### Crystals that contain antimony: densities of states near the Fermi level

This entry collects the densities of states near the Fermi level of 11 crystals that contain antimony. The values are results of LDA calculations performed with Quantum ESPRESSO 7.5. Before these calculations, the structures were relaxed with a different method, rev-vdW-DF2. Unlike the other columns, the mean atomic mass requires no calculation, being fixed by the formula.

| crystal | structure | DOS within 0.2 eV of the Fermi level (states/eV per atom) | mean atomic mass (u) |
|---|---|---|---|
| B3SbN4 | P-6m2 | 0.297 | 26 |
| BSbN2 | Cmm2 | 0.376 | 40 |
| CoIrSb2O6 | P4mm | 0.561 | 59 |
| CdSiSbCl | P3m1 | 0.520 | 74 |
| MoSbF | P-6m2 | 0.817 | 79 |
| GaInSbN | R3m | 0.221 | 80 |
| Cr2SbTe2 | P6_3/mmc | 0.413 | 96 |
| ZrWSb2Cl2 | P-6m2 | 0.480 | 98 |
| Ni2SbTe2 | P6_3/mmc | 0.526 | 99 |
| VGe2SbTe5 | P3m1 | 0.462 | 106 |
| SiPbSb2 | R3m | 0.306 | 120 |

The density of states near the Fermi level ranges from 0.221 states/eV per atom for GaInSbN to 0.817 states/eV per atom for MoSbF. Within this set of crystals, the density of states near the Fermi level shows no evident dependence on the mean atomic mass. The density of states near the Fermi level of MoSbF is 0.817 states/eV per atom, that of GaInSbN is 0.221 states/eV per atom, even though the two crystals hardly differ in mean atomic mass (79 u and 80 u). Of the crystals listed, 3 contain nitrogen. Their mean density of states near the Fermi level is 0.298 states/eV per atom, compared with 0.511 states/eV per atom for the others.